**Calculated volume per atom, formation energy and density for crystals that contain gallium**

Using UPET 0.3.1 at the PET-OMat-S level, we calculated the volume per atom, formation energy and density of 6 crystals that contain gallium. The values are listed below. The mean atomic mass needs no calculation, since it follows from the formula alone.

| crystal | structure | volume per atom (Å³) | formation energy (eV/atom) | density (g/cm³) | mean atomic mass (u) |
|---|---|---|---|---|---|
| Li2La2GaIn11 | Fmm2 | 25.22 | −0.32 | 6.68 | 102 |
| AlGaAsP | C2 | 22.21 | −0.46 | 3.79 | 51 |
| Ti2AlGa | P4/mmm | 16.01 | −0.44 | 4.99 | 48 |
| Y2Sc2Ga2InN7 | Imm2 | 12.26 | −0.97 | 6.00 | 44 |
| AlGa2SbN4 | P-42m | 13.21 | −0.20 | 5.41 | 43 |
| Y3Sc2GaN6 | P2/m | 13.13 | −1.44 | 5.38 | 43 |

Of the crystals in the table, Li2La2GaIn11 has the largest volume per atom (25.22 Å³) and Y2Sc2Ga2InN7 the smallest volume per atom (12.26 Å³). There is a general tendency for the volume per atom to rise with the mean atomic mass: a higher mean atomic mass mostly goes with a larger volume per atom. Compare Y2Sc2Ga2InN7 with AlGa2SbN4: Y2Sc2Ga2InN7 has the higher mean atomic mass (44 u against 43 u) but the smaller volume per atom (12.26 Å³ against 13.21 Å³). Of the crystals in the table, 3 contain nitrogen. Their mean volume per atom is 12.87 Å³, whereas that of the rest is 21.15 Å³. Whether all of these crystals can be made is not something this type of calculation can answer, and some exist only on paper.